The table below lists the change in volume per atom, distance to the site's neighbours and substitution energy of 9 niobium-doped crystals, all calculated with r2SCAN in the unnamed plane-wave code.

| crystal | crystal structure | defect | change in volume (%) | mean distance to neighbours (Å) | substitution energy (eV) |
|---|---|---|---|---|---|
| YZrN2 | R-3m | Nb-doped, cell of 28 atoms | -0.9 | 2.31 | 1.70 |
| LiLaTi2O6 | Pmm2 | Nb-doped, cell of 40 atoms | 0.7 | 1.98 | 1.63 |
| ZrHf2Ti2N5 | C2/m | Nb-doped, cell of 30 atoms | 0.7 | 2.28 | 1.34 |
| Ti3Ta3Al2C4 | P3m1 | Nb-doped, cell of 48 atoms | 0.2 | 2.14 | 0.53 |
| TiTaC | Imma | Nb-doped, cell of 24 atoms | 0.3 | 2.20 | 0.29 |
| ZrTi3Si4 | Pm | Nb-doped, cell of 32 atoms | 0.2 | 2.65 | 0.26 |
| TiTa3C4 | Pmmm | Nb-doped, cell of 32 atoms | 0.1 | 2.24 | 0.11 |
| MoPbO4 | I4_1/a | Nb-doped, cell of 24 atoms | -2.9 | 1.87 | -0.17 |
| ReO3 | P6_322 | Nb-doped, +1.5% biaxial strain in the (0001) plane, cell of 24 atoms | 1.6 | 1.98 | -3.44 |

Of all entries, Nb-doped MoPbO4 has the smallest change in volume per atom and Nb-doped ReO3 the largest, at -2.9 % and 1.6 % respectively. If you compare distance to the site's neighbours with change in volume per atom row by row, no consistent trend shows up. The 6 crystals that contain titanium have a mean change in volume per atom of 0.4 %. The others average -0.7 %. We treat the defects as neutral and take the pure elements as the source and sink for added or removed atoms.